Crystals of two elements: maximum atomic spin moments

Below are calculated maximum atomic spin moments for 8 crystals of two elements. Method: revPBE, program: VASP. The crystal structures were relaxed with PBEsol beforehand. Mean atomic mass comes from the formula alone, not from the calculations.

\begin{tabular}{lrrr}
\hline
crystal & structure & mean atomic mass (u) & max. spin moment of an atom (μB) \\
\hline
CoRu & P3m1 & 80 & 1.433 \\
Ni2Ag3 & C2/m & 88 & 0.243 \\
Fe2Ni & CdI2 type & 57 & 2.474 \\
MnCo3 & R-3m & 58 & 2.841 \\
Co9Mo & P-6m2 & 63 & 1.624 \\
NbFe & CsCl type & 74 & 1.208 \\
FeCo2 & P-3m1 & 58 & 2.366 \\
YFe2 & P6\_3/mmc & 67 & 1.799 \\
\hline
\end{tabular}

The largest maximum atomic spin moment belongs to MnCo3 (2.841 μB), the smallest to Ni2Ag3 (0.243 μB). On the whole, mean atomic mass goes down as maximum atomic spin moment goes up: where the maximum atomic spin moment is larger, the mean atomic mass tends to be lower. This does not hold for CoRu and NbFe, though: the maximum atomic spin moment of CoRu is larger (1.433 μB compared with 1.208 μB), yet its mean atomic mass is higher than that of NbFe (80 u compared with 74 u).